Table of lattice parameter c and shear modulus: crystals of space group Cmc2_1 that contain nitrogen

The table lists lattice parameter c and shear modulus for 10 crystals of space group Cmc2_1 that contain nitrogen, calculated with PBEsol in VASP 6.6.1.

```
crystal  c (Å)  shear modulus (GPa)
Ge2N2O   5.127                60.60
AlB2N3   4.383               217.80
B3P2N    4.912               183.30
Al3P2N   5.805                56.61
Ti2N2O   5.427                27.67
Al3As2N  5.943                50.45
Si2N2O   4.868                92.76
Sc2AlN3  4.453                70.98
Ga3As2N  6.055                54.98
Al3PN2   5.333                79.11
```

Crystals with a higher shear modulus mostly have a smaller lattice parameter c. B3P2N and Sc2AlN3 break the pattern. The shear modulus of B3P2N is higher (183.30 GPa against 70.98 GPa), but its lattice parameter c is larger (4.912 Å against 4.453 Å).